# Mean nearest-neighbour distance and interlayer binding energy for sheets that contain bismuth

The table below gives the mean nearest-neighbour distance and interlayer binding energy of 6 sheets that contain bismuth, which I calculated with PET-OMAD-S+D3(BJ) in UPET.

```
crystal                             form  mean nearest-neighbour distance (Å)  binding energy of the two layers (J/m²)
Bi2S3                parallel, S over Bi                                 2.75                                    0.510
InBiTe2Se           parallel, Te over In                                 2.91                                    0.660
BiSbTe2S             parallel, Te over S                                 2.92                                    0.673
Bi2Te2Se            parallel, Te over Se                                 3.01                                    0.675
ScBiTeSe2        turned 180°, Te over Bi                                 2.80                                    0.679
BiSbTe3    parallel, Te over a deeper Te                                 3.02                                    0.733
```

Where the interlayer binding energy is higher, the mean nearest-neighbour distance tends to be larger too. The tendency does not hold for ScBiTeSe2 and BiSbTe2S. Although ScBiTeSe2 has the higher interlayer binding energy, 0.679 J/m² compared with 0.673 J/m², its mean nearest-neighbour distance of 2.80 Å is smaller than the 2.92 Å of BiSbTe2S. I find the largest value of interlayer binding energy for BiSbTe3, 0.733 J/m², and the smallest for Bi2S3, 0.510 J/m².